# Table of crystals that contain germanium with shear modulus, bulk modulus and formation energy

Here are 13 crystals that contain germanium with their shear modulus, bulk modulus and formation energy. These values come from PET-OMAD-S calculations run in UPET.

| crystal | structure | shear modulus (GPa) | bulk modulus (GPa) | formation energy (eV/atom) |
|---|---|---|---|---|
| SiGe | P-6m2 | 46 | 75.3 | 0.01 |
| ZrSiGeC | R3m | 20 | 110.0 | -0.01 |
| GeBiTe2 | R-3m | 18 | 51.9 | -0.09 |
| Na6ZnGe2 | C2/m | 9 | 19.1 | -0.09 |
| AuIrGe2 | Pmn2_1 | 47 | 149.2 | -0.14 |
| MoGe2 | I4/mmm | 126 | 169.1 | -0.24 |
| TaW2Si3Ge3 | Cm | 139 | 186.0 | -0.27 |
| Ti3V3GaGe | R3 | 50 | 137.5 | -0.32 |
| Zr3WSi5Ge3 | P2 | 95 | 136.7 | -0.51 |
| SrLaGe4 | P6/mmm | 12 | 52.8 | -0.58 |
| TiPdPt2Si3Ge | Pm | 53 | 155.6 | -0.60 |
| Ti2TaPd3Ge3 | Amm2 | 62 | 168.3 | -0.66 |
| HfSi4GeN8 | Pm | 51 | 197.5 | -1.03 |

As a rough rule, crystals with a higher bulk modulus here also tend to have a higher shear modulus, though not in every case. HfSi4GeN8 and Zr3WSi5Ge3 go against the trend. The bulk modulus is higher for HfSi4GeN8 (197.5 GPa versus 136.7 GPa), but the shear modulus of HfSi4GeN8 (51 GPa) is lower than that of Zr3WSi5Ge3 (95 GPa). If you sort by shear modulus, TaW2Si3Ge3 comes out on top with 139 GPa and Na6ZnGe2 at the bottom with 9 GPa. MoGe2 and Ti2TaPd3Ge3 have nearly the same bulk modulus (169.1 GPa and 168.3 GPa), but their shear modulus differs clearly: 126 GPa against 62 GPa.